Calculations with PBE+D3 in SIESTA gave the band gap, ionisation energy and electron affinity for 7 sheets that contain bismuth, which are tabulated below. The geometries were taken from an earlier relaxation with PBE+D3(BJ).

```
crystal             form  band gap (eV)  ionisation energy (eV)  electron affinity (eV)
Bi2Se3          2 layers           0.56                    5.63                     5.1
Bi4AsTe4Cl  single layer           0.33                    4.85                     4.5
Bi5SbTe8Se      2 layers           0.55                    4.91                     4.4
Bi4Sb2Te9       2 layers           0.55                    4.86                     4.3
Bi2Te3          2 layers           0.62                    4.91                     4.3
BiSbTe3         2 layers           0.52                    4.80                     4.3
BiSb3Te6    single layer           0.88                    4.96                     4.1
```

The calculations placed BiSb3Te6 at the top of the range in band gap, with 0.88 eV, and Bi4AsTe4Cl at the bottom, with 0.33 eV. A higher ionisation energy was, as a rule, accompanied by a larger band gap. Against this tendency, the ionisation energy of Bi2Se3 (5.63 eV) exceeded that of Bi2Te3 (4.91 eV), while the band gap of Bi2Se3, at 0.56 eV, was smaller than that of Bi2Te3, at 0.62 eV.